### Crystals that contain antimony compared by mean nearest-neighbour distance, formation energy and density

None of the values in this table are measured. The mean nearest-neighbour distance, formation energy and density of these 8 crystals that contain antimony come from MACE-MPA-0+D3(BJ) calculations carried out in MACE. Unlike the other columns, the mean atomic mass needs no calculation, since the formula alone fixes it.

| crystal | structure | mean atomic mass (u) | mean nearest-neighbour distance (Å) | formation energy (eV/atom) | density (g/cm³) |
|---|---|---|---|---|---|
| CdSb | Pbca | 117 | 2.804 | 0.00 | 6.75 |
| In4BiSbP2 | Pmm2 | 106 | 2.665 | -0.03 | 5.71 |
| AlGa2Sb3 | P3m1 | 89 | 2.651 | -0.10 | 5.11 |
| GaInSbAs | Cm | 95 | 2.587 | -0.13 | 5.51 |
| Ga3SbP2 | Imm2 | 65 | 2.403 | -0.29 | 4.79 |
| BiSb6AsSe12 | Pm | 98 | 2.796 | -0.30 | 6.26 |
| Sb8TeSe5S6 | Pm | 84 | 2.623 | -0.31 | 5.35 |
| Sb4Se3S3 | P2_1/m | 82 | 2.604 | -0.33 | 5.28 |

The highest formation energy in the table belongs to CdSb, at 0.00 eV/atom, and the lowest to Sb4Se3S3, at -0.33 eV/atom. In most cases, going to a crystal with a higher formation energy also brings a higher mean atomic mass. AlGa2Sb3 and BiSb6AsSe12 run against this: AlGa2Sb3 has the higher formation energy (-0.10 eV/atom against -0.30 eV/atom), yet its mean atomic mass is lower (89 u against 98 u).